Calculations with PBE in Quantum ESPRESSO give the densities of states near the Fermi level for the 10 crystals that contain phosphorus in the table below. The atomic positions and cell shapes come from an earlier relaxation with PBEsol. Unlike the other columns, the mean atomic mass needs no calculation of this kind, since the formula alone fixes it.

```
crystal     structure  mean atomic mass (u)  DOS within 0.2 eV of the Fermi level (states/eV per atom)
Ga4InBi3P2        R3m                   108                                                       0.11
SrAg4SbP          R3m                    96                                                       0.15
ZrZn4Bi2P2     P4/mmm                    93                                                       0.28
Zr2TaP3        I4/mmm                    76                                                       0.52
Zn2PI            R-3m                    72                                                       0.24
Zr4Al2SbP          Pm                    71                                                       0.34
Nb4P3C           Pmmm                    60                                                       0.58
MoP2             C2/m                    53                                                       0.22
Al4AsP3          R-3m                    34                                                       0.29
Al2GaPN2         P3m1                    30                                                       0.09
```

For these crystals, the mean atomic mass does not rise or fall in any regular way with the density of states near the Fermi level.